Calculated mean nearest-neighbour distance, Debye temperature, longitudinal speed of sound and shear modulus for crystals of three elements

This data set lists the mean nearest-neighbour distance, Debye temperature, longitudinal speed of sound and shear modulus of 6 crystals of three elements, all calculated with WC in SIESTA 5.4.2.

| crystal | structure | mean nearest-neighbour distance (Å) | elastic Debye temperature (K) | longitudinal speed of sound (km/s) | shear modulus (GPa) |
|---|---|---|---|---|---|
| LuTeF | R-3m | 2.6454 | 202.84 | 3.50 | 23 |
| Cd3BN3 | P4/mmm | 1.9038 | 317.47 | 4.92 | 35 |
| Al2AsP | R3m | 2.4055 | 441.68 | 6.65 | 42 |
| Hf2CN | P4/mmm | 2.2789 | 559.64 | 6.38 | 202 |
| FeRuS4 | P2/m | 2.2434 | 638.95 | 7.81 | 123 |
| NbAlO4 | P2/c | 1.9001 | 664.07 | 8.12 | 94 |

Crystals with a larger mean nearest-neighbour distance mostly have a lower Debye temperature, though not in every case. Compare Hf2CN with Cd3BN3. Although Hf2CN has the larger mean nearest-neighbour distance (2.2789 Å, against 1.9038 Å for Cd3BN3), its Debye temperature of 559.64 K is higher than the 317.47 K of Cd3BN3.